Calculated electron affinity and band gap of films that contain oxygen

Given below: electron affinity and band gap of 9 films that contain oxygen. All values were calculated with BLYP, using SIESTA 5.4.2. Structural relaxation was done separately, with PBEsol.

```
crystal         crystal structure    film  electron affinity (eV)  band gap (eV)
GeSnO4(010)                  Cmmm  13.1 Å                   6.313            0.9
GaCuO2(100)                Pna2_1   8.0 Å                   4.654            0.4
Ag2O(111)                   Pn-3m  10.9 Å                   4.312            0.5
ScInO3(11-20)                 R3c   8.1 Å                   4.095            2.1
TiO2(001)                I4_1/amd   4.8 Å                   3.785            1.8
Ga2O3(0001)                  R-3c   4.5 Å                   3.591            2.4
ZrTiPb2O6(010)               Amm2   4.0 Å                   3.335            1.2
YTaO4(010)                   P2/c   5.4 Å                   2.599            4.7
HfO2(110)                I4_1/amd   4.2 Å                   2.046            2.9
```

Of all entries, YTaO4(010) has the largest band gap and GaCuO2(100) the smallest: 4.7 eV and 0.4 eV. In most cases, the crystal with the larger band gap has the smaller electron affinity. ScInO3(11-20) and ZrTiPb2O6(010) go against this. ScInO3(11-20) has the larger band gap (2.1 eV against 1.2 eV), yet its electron affinity is larger: 4.095 eV against 3.335 eV.